The mean nearest-neighbour distance, lattice parameter c and maximum zone-centre phonon frequency without LO shift of crystals of space group R-3m that contain carbon

Calculations with PBEsol in GPAW 26.7.0 supplied the mean nearest-neighbour distance, lattice parameter c and maximum zone-centre phonon frequency without LO shift for the 13 crystals of space group R-3m that contain carbon listed here.

```
crystal   mean nearest-neighbour distance (Å)  c (Å)  max. phonon at Γ, no LO shift (cm⁻¹)
MgCN2                                    1.47  14.15                                  2126
CaCN2                                    1.54  14.77                                  2059
SrCN2                                    1.58  15.05                                  2031
SnCN2                                    1.56  15.10                                  1881
BaCdC2O6                                 1.55  17.78                                  1411
GeC                                      1.78  16.39                                   960
ScTaC2                                   2.23  15.77                                   716
ScNbC2                                   2.23  15.76                                   699
Ti2CO                                    2.11  15.03                                   699
ZrHfC2                                   2.32  16.07                                   684
YTaC2                                    2.29  16.61                                   679
YHfC2                                    2.36  16.85                                   600
Y2C                                      2.45  18.22                                   398
```

The highest maximum zone-centre phonon frequency without LO shift in the table belongs to MgCN2 (2126 cm⁻¹), the lowest to Y2C (398 cm⁻¹). Broadly speaking, mean nearest-neighbour distance and maximum zone-centre phonon frequency without LO shift move in opposite directions in this table. The trend fails for SrCN2 against BaCdC2O6: SrCN2 leads in mean nearest-neighbour distance (1.58 Å against 1.55 Å), but its maximum zone-centre phonon frequency without LO shift is higher (2031 cm⁻¹ against 1411 cm⁻¹). The sequence MgCN2 2126 cm⁻¹, CaCN2 2059 cm⁻¹, SrCN2 2031 cm⁻¹ exchanges one element for the next one down its group, and the maximum zone-centre phonon frequency without LO shift decreases steadily along the way. For the 4 members of the table that contain nitrogen, the mean maximum zone-centre phonon frequency without LO shift comes to 2024 cm⁻¹. The other crystals reach a mean of 761 cm⁻¹.